### Crystals of space group I-4m2 that contain arsenic: minimum optical phonon frequency, maximum zone-centre phonon frequency without LO shift and density

Calculated with GFN1-xTB in tblite, the minimum optical phonon frequency, maximum zone-centre phonon frequency without LO shift and density of 11 crystals of space group I-4m2 that contain arsenic are listed here.

\begin{tabular}{lrrr}
\hline
crystal & min. optical phonon at Γ (cm⁻¹) & max. phonon at Γ, no LO shift (cm⁻¹) & density (g/cm³) \\
\hline
In7SbAs6 & -28 & 238.1 & 5.62 \\
Ga2InAs3 & 35 & 236.3 & 5.40 \\
Ga5SbAs4 & 32 & 240.6 & 5.10 \\
AlGa4As4N & 48 & 369.9 & 4.92 \\
B5SbAs2P2 & 97 & 754.6 & 4.86 \\
AlGa4As5 & 49 & 337.4 & 4.80 \\
Ga5As4P & 52 & 313.2 & 4.76 \\
AlIn2AsP2 & 32 & 364.4 & 4.40 \\
Al3Ga2As5 & 49 & 360.1 & 4.37 \\
B3AsP2 & 191 & 763.6 & 3.80 \\
AlGa2AsP2 & 72 & 370.3 & 3.74 \\
\hline
\end{tabular}

The density is highest for In7SbAs6 and lowest for AlGa2AsP2. Where the density is higher, the maximum zone-centre phonon frequency without LO shift is mostly lower. B5SbAs2P2 and Al3Ga2As5 go against this tendency. The density of B5SbAs2P2 is 4.86 g/cm³ and that of Al3Ga2As5 is 4.37 g/cm³, but the maximum zone-centre phonon frequency without LO shift of B5SbAs2P2, 754.6 cm⁻¹, is higher than that of Al3Ga2As5, 360.1 cm⁻¹. The tendency likewise fails for AlGa4As4N against Ga5As4P: a higher density (4.92 g/cm³ against 4.76 g/cm³) goes with a higher maximum zone-centre phonon frequency without LO shift (369.9 cm⁻¹ against 313.2 cm⁻¹). Where the phonon table shows a negative frequency, the frequency is imaginary and the structure is not stable in this form.